We calculated the maximum atomic spin moment, degree of spin polarisation near the Fermi level and density of states near the Fermi level of 10 crystals of space group R3 with PBE in CP2K. The table collects the results. The calculations use structures previously relaxed with PBEsol. The column of mean atomic mass comes from the formula, not from the calculations.

```
crystal,max. spin moment of an atom (μB),degree of spin polarisation (%),mean atomic mass (u),DOS within 0.2 eV of the Fermi level (states/eV per atom)
Mn2FeAuO6,3.8,100,45.87,0.31
NbMn2RuO6,4.6,100,39.98,0.36
TaCr2AlSe6,3.2,3,78.58,0.38
TiMn2BiO6,4.6,100,46.27,0.40
Al2RuBiO6,0.8,96,46.00,0.42
Sc2FeRuO6,3.8,66,34.28,0.49
Mn3MoGe4,2.4,14,68.91,0.55
Co3MoGe4,0.5,14,70.41,0.76
CrCo3Si4,0.6,19,42.64,0.77
Fe3PdIr3,2.9,16,121.52,1.06
```

Averaged over the 4 crystals that contain manganese, the maximum atomic spin moment is 3.8 μB. The remaining crystals average 2.0 μB. The crystals with a higher density of states near the Fermi level mostly have a smaller maximum atomic spin moment. Compared with Mn2FeAuO6, TiMn2BiO6 has the higher density of states near the Fermi level (0.40 states/eV per atom against 0.31 states/eV per atom), yet its maximum atomic spin moment is larger, at 4.6 μB against 3.8 μB.